# Screening crystals of space group I-4m2 by elastic constant C44, band gap and transverse speed of sound

This screening covered 15 crystals of space group I-4m2. Their elastic constant C44, band gap and transverse speed of sound were computed with PBEsol in GPAW and are collected in the table. These results say nothing about whether each crystal can be made, and some of them exist only on paper.

\begin{tabular}{lrrr}
\hline
crystal & C44 (GPa) & band gap (eV) & transverse speed of sound (km/s) \\
\hline
KLiCdTe2 & 3.66 & 1.35 & 1.34 \\
AlGa2As3 & 52.14 & 0.81 & 2.95 \\
SnSiO4 & 68.63 & 2.08 & 3.72 \\
GaIn2SbAs2 & 33.24 & 0.00 & 2.17 \\
KMnAgS2 & 6.10 & 0.65 & 1.81 \\
Al2InAsP2 & 50.53 & 1.41 & 3.23 \\
Hg3TeS2 & 16.89 & 0.00 & 1.31 \\
KLiMnS2 & 6.52 & 0.28 & 2.32 \\
In3As2P & 37.73 & 0.00 & 2.30 \\
Ga2InAs3 & 44.28 & 0.00 & 2.52 \\
MgHg2Te3 & 17.85 & 0.20 & 1.41 \\
Al3SbAs2 & 44.56 & 1.10 & 2.99 \\
AlIn2AsN2 & 26.48 & 0.00 & 2.21 \\
Si5Sn & 60.31 & 0.18 & 3.94 \\
TiSnO4 & 30.96 & 2.41 & 3.05 \\
\hline
\end{tabular}

The elastic constant C44 ranges from 3.66 GPa for KLiCdTe2 to 68.63 GPa for SnSiO4. There is a general trend for the elastic constant C44 and the transverse speed of sound to rise together, although it does not hold for every crystal. The trend has exceptions. GaIn2SbAs2 has a higher elastic constant C44 than KLiMnS2 (33.24 GPa against 6.52 GPa), yet its transverse speed of sound, 2.17 km/s, is lower than that of KLiMnS2, 2.32 km/s.